For 12 crystals that contain carbon, the mean nearest-neighbour distance, density and minimum direct gap were calculated with PBEsol+D3(BJ), using GPAW 26.7.0. The results are given in the table below. The mean atomic mass follows from the chemical formula alone and is not a result of the calculations.

| crystal | structure | mean nearest-neighbour distance (Å) | density (g/cm³) | mean atomic mass (u) | minimum direct gap (eV) |
|---|---|---|---|---|---|
| SnC | P6_3mc | 2.16 | 7.0 | 65 | 0.997 |
| GeC | P6_3/mmc | 1.86 | 4.1 | 42 | 1.025 |
| SnC | P3m1 | 2.16 | 7.0 | 65 | 0.967 |
| NaC | I4_1/acd | 1.90 | 1.7 | 18 | 3.366 |
| GeC | wurtzite | 1.97 | 5.9 | 42 | 2.969 |
| SiC | wurtzite | 1.88 | 3.3 | 20 | 3.869 |
| LiGaC | half-Heusler | 2.14 | 4.9 | 30 | 1.939 |
| CO2 | Fd-3m | 1.37 | 2.3 | 15 | 3.991 |
| GeC | zinc blende | 1.97 | 5.9 | 42 | 3.519 |
| GeSiC2 | P-4m2 | 1.91 | 4.7 | 31 | 1.760 |
| LiAlC | half-Heusler | 2.11 | 2.7 | 15 | 3.389 |
| LiC | I4_1/acd | 1.72 | 1.4 | 9 | 3.390 |

Crystals with a higher mean atomic mass tend to have a smaller minimum direct gap. One exception concerns GeC (zinc blende) and NaC. The mean atomic mass is higher for GeC (zinc blende) (42 u) than for NaC (18 u), while the minimum direct gap of GeC (zinc blende), at 3.519 eV, is larger than that of NaC, at 3.366 eV. Of all crystals listed, CO2 has the largest minimum direct gap (3.991 eV), while SnC (P3m1) has the smallest (0.967 eV).